### Computed minimum direct gaps for crystals that contain arsenic

This report covers 10 crystals that contain arsenic. Their minimum direct gaps were obtained from DD-r2SCANH calculations carried out in the unnamed code and are given in the following table. The geometries were not relaxed in the present calculations. They had been relaxed earlier with r2SCAN. The mean atomic mass is given by the composition and is therefore independent of the calculations reported here.

| crystal | structure | mean atomic mass (u) | minimum direct gap (eV) |
|---|---|---|---|
| MgSiAsP | I2_12_12_1 | 40 | 2.1 |
| CaBiAsO6 | P312 | 47 | 4.5 |
| ZnSiAsP | I2_12_12_1 | 50 | 2.0 |
| SrBiAsO6 | P312 | 52 | 4.4 |
| BaBiAsO6 | P312 | 57 | 4.3 |
| CdSiAsP | I2_12_12_1 | 62 | 1.9 |
| Al2Ga3As5 | R3m | 64 | 1.8 |
| AlGa4As5 | R3m | 68 | 1.6 |
| AlGa2InAs4 | Amm2 | 73 | 1.3 |
| Al2In3As5 | R3m | 77 | 1.1 |

Of the crystals in the table, CaBiAsO6 has the largest minimum direct gap, at 4.5 eV, and Al2In3As5 the smallest, at 1.1 eV. In general, the larger the minimum direct gap, the lower the mean atomic mass, with some exceptions. One departure from the trend concerns SrBiAsO6 and MgSiAsP. With a minimum direct gap of 4.4 eV, SrBiAsO6 lies above MgSiAsP at 2.1 eV, but its mean atomic mass, 52 u, is higher than that of MgSiAsP, 40 u. Averaged over the 3 crystals that contain oxygen, the minimum direct gap is 4.4 eV. For the remaining crystals the mean is 1.7 eV. The minimum direct gap decreases steadily along the series CaBiAsO6 4.5 eV, SrBiAsO6 4.4 eV, BaBiAsO6 4.3 eV, in which one element is replaced by the next heavier member of its group.